# Computed surface energy and mean nearest-neighbour distance for a set of films with (0001) faces

Listed below are the surface energy and mean nearest-neighbour distance of 12 films with (0001) faces, each of them calculated at the MEAM level with LAMMPS.

```
crystal,crystal structure,film,surface energy (J/m²),mean nearest-neighbour distance (Å)
Fe2Ni(0001),CdI2 type,4.8 Å,2.28,2.393
Ni(0001),hcp,8.2 Å,1.60,2.486
FeCo2(0001),CdI2 type,18.5 Å,1.91,2.494
Rh(0001),hcp,11.0 Å,2.53,2.682
Ir(0001),hcp,11.1 Å,2.75,2.711
TiPd3(0001),P6_3/mmc,4.5 Å,2.02,2.734
Pd(0001),hcp,13.7 Å,1.38,2.741
Ti(0001),P6/mmm,10.4 Å,2.18,2.747
Ag(0001),P6_3/mmc,4.7 Å,0.82,2.798
LiMg2(0001),P6_3/mmc,7.6 Å,0.72,3.038
Li(0001),R-3m,14.9 Å,0.37,3.047
Pb(0001),hcp,14.6 Å,0.35,3.433
```

Of all the crystals listed, Pb(0001) shows the largest mean nearest-neighbour distance (3.433 Å), while the smallest mean nearest-neighbour distance belongs to Fe2Ni(0001) (2.393 Å). The surface energy and the mean nearest-neighbour distance tend to run in opposite directions here: a higher surface energy usually goes together with a smaller mean nearest-neighbour distance. The comparison between Ir(0001) and Ni(0001) does not fit this picture. The surface energy of Ir(0001) is 2.75 J/m², higher than the 1.60 J/m² of Ni(0001), but the mean nearest-neighbour distance of Ir(0001) is larger, at 2.711 Å compared with 2.486 Å.